Calculated surface energy, mean nearest-neighbour distance and work function of films with (010) faces

The table lists the surface energy, mean nearest-neighbour distance and work function of 10 films with (010) faces, calculated with LDA in GPAW 26.7.0.

| crystal | crystal structure | film | surface energy (J/m²) | mean nearest-neighbour distance (Å) | work function (eV) |
|---|---|---|---|---|---|
| Pt3Se4S2(010) | Cm | 7.4 Å | 1.351 | 2.359 | 5.3 |
| TaSiGe(010) | Fdd2 | 4.4 Å | 2.060 | 2.526 | 4.5 |
| CuW(010) | Cmme | 8.2 Å | 2.595 | 2.511 | 4.8 |
| Nb2S5(010) | Pmmn | 15.1 Å | 0.569 | 2.250 | 5.6 |
| TaNbW2O8(010) | Cmmm | 7.0 Å | 1.390 | 1.929 | 5.5 |
| NiPdSi2(010) | Pmn2_1 | 5.3 Å | 2.064 | 2.310 | 5.1 |
| TiSi(010) | Pnma | 5.4 Å | 2.285 | 2.417 | 4.3 |
| ZrTiSi2(010) | Pmc2_1 | 5.1 Å | 2.609 | 2.489 | 4.2 |
| TiSiGe(010) | Fdd2 | 4.3 Å | 1.882 | 2.466 | 4.4 |
| Pt2TeSeS2(010) | Cm | 7.5 Å | 1.257 | 2.379 | 5.4 |

Crystals with a larger mean nearest-neighbour distance tend to have a smaller work function. Exceptions exist. One is CuW(010), whose mean nearest-neighbour distance of 2.511 Å is larger than the 2.417 Å of TiSi(010), while its work function of 4.8 eV is larger than the 4.3 eV of TiSi(010). Of all entries, TaSiGe(010) has the largest mean nearest-neighbour distance, at 2.526 Å, and TaNbW2O8(010) the smallest mean nearest-neighbour distance, at 1.929 Å.